What follows are the calculated basal-plane product of resistivity and mean free path and Drude plasma energy of 13 crystals that contain niobium. The method was r2SCAN, and the program was the unnamed code.

| crystal | basal-plane product of resistivity and mean free path (×10⁻¹⁶ Ω m²) | Drude plasma energy (eV) |
|---|---|---|
| NbV3 (P4/mmm) | 4.0 | 7.423 |
| ZrNb2CN2 (P3m1) | 7.1 | 7.197 |
| HfTiNbN3 (I4mm) | 5.6 | 7.102 |
| Ti2NbCN2 (I4mm) | 6.3 | 6.716 |
| NbVBC (P3m1) | 8.0 | 6.034 |
| NbVSi (P3m1) | 10.6 | 5.029 |
| NbAl3Ni2 (P4/mmm) | 12.9 | 4.858 |
| HfNbC (R3m) | 12.5 | 4.618 |
| Nb3AlRu2 (P4/mmm) | 9.1 | 4.333 |
| NbNi3 (I4/mmm) | 11.8 | 4.255 |
| NbAl2Ru (I-4m2) | 26.4 | 4.095 |
| NbVCS (R3m) | 8.9 | 3.928 |
| ZrNbCN (P3m1) | 35.4 | 3.310 |

Look down the table, and a pattern appears. A higher Drude plasma energy generally goes with a smaller basal-plane product of resistivity and mean free path. Compare NbAl3Ni2 with NbVCS. The Drude plasma energy is 4.858 eV for NbAl3Ni2 and 3.928 eV for NbVCS. The basal-plane product of resistivity and mean free path is 12.9 ×10⁻¹⁶ Ω m² for NbAl3Ni2 and 8.9 ×10⁻¹⁶ Ω m² for NbVCS. So NbAl3Ni2 has the higher Drude plasma energy but the larger basal-plane product of resistivity and mean free path. The Drude plasma energy is highest for NbV3 (7.423 eV) and lowest for ZrNbCN (3.310 eV).